For each of 16 crystals of space group Cm, the table gives shear modulus and volume per atom. The values come from calculations with r2SCAN, carried out in the unnamed plane-wave code.

| crystal | shear modulus (GPa) | volume per atom (Å³) |
|---|---|---|
| TaAg3Pt | 55.1 | 16.723 |
| ScAlInBP4 | 42.8 | 18.847 |
| In6SbAs4P | 27.8 | 29.035 |
| Cu2GeSe3 | 17.6 | 21.795 |
| Si7Ge4Pb | 54.7 | 22.307 |
| Si7Ge4C | 66.4 | 19.057 |
| Hg2SeS | 13.5 | 27.767 |
| SiGe2Sn | 48.4 | 24.655 |
| AlInP2 | 42.1 | 22.951 |
| Zr3HfSi8 | 99.3 | 16.609 |
| Al2B4Sb2AsP3 | 78.9 | 17.168 |
| ZnHg2Te2S | 17.5 | 29.677 |
| W2PN3 | 168.1 | 11.008 |
| VMoSiGe3 | 139.3 | 14.321 |
| Si7Ge3SnC5 | 78.9 | 14.528 |
| Cu2HgSnTeSeS2 | 21.6 | 24.259 |

Across the table, the shear modulus ranges from 13.5 GPa for Hg2SeS to 168.1 GPa for W2PN3. A larger volume per atom mostly goes with a lower shear modulus in this set. Against the trend, SiGe2Sn, although its volume per atom (24.655 Å³) is larger than that of Cu2GeSe3 (21.795 Å³), has a shear modulus of 48.4 GPa, which is higher than the 17.6 GPa of Cu2GeSe3.